The table below lists the formation energy and lattice parameter a of 10 crystals of space group Pmm2 that contain phosphorus, all calculated with PBE in GPAW 26.7.0.

```
crystal     formation energy (eV/atom)  a (Å)
TaNbAsP                         -0.805  3.381
TaReMo2P4                       -0.612  3.200
AlBSbP                           0.091  3.571
Al6Sb3As2P                      -0.318  4.199
TaNbP2                          -0.999  3.326
InTlAsP                         -0.051  4.331
ZnSnBiP                          0.008  4.283
ZnSnAsP                         -0.194  4.119
ZnSnSbP                         -0.082  4.263
Al2In2Bi3P                      -0.040  4.529
```

For formation energy, the extremes are AlBSbP (0.091 eV/atom), with the highest value, and TaNbP2 (-0.999 eV/atom), with the lowest value. In most cases, the crystals with a higher formation energy also show a larger lattice parameter a.

Exceptions exist. For AlBSbP, the formation energy is 0.091 eV/atom and the lattice parameter a 3.571 Å, for InTlAsP they are -0.051 eV/atom and 4.331 Å, so the formation energy of AlBSbP is higher while its lattice parameter a is smaller. With one element replaced by its heavier group neighbour at each step, the formation energy climbs throughout: ZnSnAsP -0.194 eV/atom, ZnSnSbP -0.082 eV/atom, ZnSnBiP 0.008 eV/atom. Of the crystals listed, 3 contain tantalum. Their mean formation energy is -0.805 eV/atom, while the others have a mean of -0.084 eV/atom.